## Calculated lattice parameter a and formation energy of crystals of space group R3m that contain germanium

For this exercise we take 9 crystals of space group R3m that contain germanium and tabulate their lattice parameter a and formation energy, values that were calculated with PW91 using SIESTA. The mean atomic mass is fixed by the formula, so it is not among the calculated results.

| crystal | a (Å) | mean atomic mass (u) | formation energy (eV/atom) |
|---|---|---|---|
| ZnGeN2 | 3.240 | 41.5 | −0.21 |
| Mg2Zn2GeO5 | 3.302 | 33.2 | −1.78 |
| TiCoSi2Ge2 | 3.736 | 51.4 | −0.22 |
| TaCoSi2Ge2 | 3.746 | 73.6 | −0.07 |
| ZrCoSi2Ge2 | 3.775 | 58.6 | −0.30 |
| SiGe5Sn2 | 4.236 | 78.6 | 0.07 |
| Si2GeSn2 | 4.273 | 73.2 | 0.13 |
| Sr4GeTe4Se | 4.608 | 101.2 | −1.54 |
| Ba4GeTe4Se | 4.816 | 121.1 | −1.56 |

- The lattice parameter a is largest for Ba4GeTe4Se, at 4.816 Å, and smallest for ZnGeN2, at 3.240 Å.
- Broadly speaking, the crystals with a higher mean atomic mass are also those with a larger lattice parameter a, though the link is a tendency rather than a rule.
- A case that runs against it is ZnGeN2, whose mean atomic mass of 41.5 u exceeds the 33.2 u of Mg2Zn2GeO5, while its lattice parameter a of 3.240 Å is smaller than the value for Mg2Zn2GeO5, 3.302 Å.